Fermi velocity and density of states near the Fermi level computed for a set of crystals of two elements

We ran PBEsol calculations in GPAW on 8 crystals of two elements and collected their Fermi velocity and density of states near the Fermi level in the table below. Before these calculations, all structures had been relaxed with PBE. Unlike the other columns, the mean atomic mass is simply worked out from the formula.

| crystal | structure | mean Fermi velocity (×10⁵ m/s) | mean atomic mass (u) | DOS within 0.2 eV of the Fermi level (states/eV per atom) |
|---|---|---|---|---|
| PdTe2 | CdI2 type | 6.3 | 120.5 | 0.50 |
| CaSi2 | CdI2 type | 6.4 | 32.1 | 0.19 |
| Pt2Si | I4/mmm | 10.5 | 139.4 | 0.25 |
| Zn3Cd | Pmm2 | 11.0 | 77.1 | 0.27 |
| FeCo3 | Pmm2 | 2.1 | 58.2 | 1.13 |
| AlW3 | P2/m | 3.9 | 144.6 | 0.65 |
| SrN2 | I4/mmm | 5.0 | 38.5 | 0.51 |
| FeNi | P4/nmm | 3.0 | 57.3 | 0.92 |

Where the Fermi velocity is higher, the density of states near the Fermi level is usually lower. An exception to watch for is Zn3Cd. Its Fermi velocity of 11.0 ×10⁵ m/s is above the 6.4 ×10⁵ m/s of CaSi2, and still its density of states near the Fermi level (0.27 states/eV per atom) is higher than that of CaSi2 (0.19 states/eV per atom). The highest Fermi velocity belongs to Zn3Cd, with 11.0 ×10⁵ m/s, and the lowest Fermi velocity to FeCo3, with 2.1 ×10⁵ m/s.